## Single layers: calculated energy above the bulk, band gap and effective hole mass

The table below lists the energy above the bulk, band gap and effective hole mass of 10 single layers, calculated with r2SCAN+D3(BJ) in VASP 6.6.1.

```
crystal	energy above the bulk (J/m²)	band gap (eV)	hole mass (mₑ)
BiSb5Te9	0.3	0.92	0.48
GeAs	0.4	1.80	0.39
BiTeI	0.2	1.87	0.76
CaH2O2	0.5	4.46	1.35
Hf3Se5S	0.3	1.06	0.21
Bi3SbTe6	0.3	1.14	0.52
GaIn3Te4	0.2	1.71	3.05
HgPbTe2	0.3	0.74	0.11
HfSn2SeS5	0.3	1.09	0.38
ZrHfS4	0.3	1.54	0.27
```

Of all entries, GaIn3Te4 has the largest effective hole mass at 3.05 mₑ, while HgPbTe2 has the smallest at 0.11 mₑ. Band gap and effective hole mass tend to rise together here, with some exceptions.

One exception: ZrHfS4 has the larger band gap (1.54 eV against 0.92 eV for BiSb5Te9), yet its effective hole mass (0.27 mₑ) is smaller than that of BiSb5Te9 (0.48 mₑ). Comparing GeAs with Bi3SbTe6 gives another exception. The band gap is larger for GeAs (1.80 eV, compared with 1.14 eV for Bi3SbTe6), yet the effective hole mass of GeAs is smaller (0.39 mₑ, compared with 0.52 mₑ for Bi3SbTe6).